## Elastic constant C11 and formation energy of crystals that contain fluorine

Each row holds one of 6 crystals that contain fluorine, with its elastic constant C11 and formation energy as calculated by PBE in VASP.

```json
[
  {"crystal": "Sc2ZnN2F2", "structure": "F-43m", "C11 (GPa)": 130.34, "formation energy (eV/atom)": -1.85},
  {"crystal": "LiAgF2", "structure": "P3m1", "C11 (GPa)": 53.42, "formation energy (eV/atom)": -1.93},
  {"crystal": "CdF2", "structure": "fluorite", "C11 (GPa)": 163.66, "formation energy (eV/atom)": -2.18},
  {"crystal": "ZrNbF6", "structure": "Fm-3m", "C11 (GPa)": 240.45, "formation energy (eV/atom)": -2.98},
  {"crystal": "Ba3CdF8", "structure": "Pm-3m", "C11 (GPa)": 101.19, "formation energy (eV/atom)": -3.43},
  {"crystal": "AlF3", "structure": "R-3c", "C11 (GPa)": 101.29, "formation energy (eV/atom)": -3.54}
]
```

At 240.45 GPa, the elastic constant C11 of ZrNbF6 is the highest in the table. LiAgF2 sits at the other end with 53.42 GPa. In these data, the formation energy does not follow the elastic constant C11 in any clear way.